For this numerical experiment the maximum atomic spin moment and volume per atom of 8 crystals that contain carbon were calculated with PBE, using Quantum ESPRESSO 7.5, and the results are collected in the following table.

| crystal | max. spin moment of an atom (μB) | volume per atom (Å³) |
|---|---|---|
| Ca3VAs2C (P-6m2) | 1.65 | 22.51 |
| Nb3Ga2Fe3C2 (P-4m2) | 2.04 | 13.58 |
| Mn2FeSnC (P4/mmm) | 1.30 | 11.73 |
| Mn6GeSnC2 (P4/mmm) | 1.20 | 11.33 |
| Mn2GaFeC (P4/mmm) | 1.44 | 10.95 |
| Fe4C (Pm-3m) | 2.80 | 10.63 |
| LiFeC2O6 (R32) | 3.86 | 10.09 |
| TiCrC2 (P4/mmm) | 1.35 | 9.42 |

The values of volume per atom give no useful indication of the maximum atomic spin moment within this set of crystals. Of all the crystals listed, Ca3VAs2C shows the largest volume per atom (22.51 Å³) and TiCrC2 the smallest (9.42 Å³).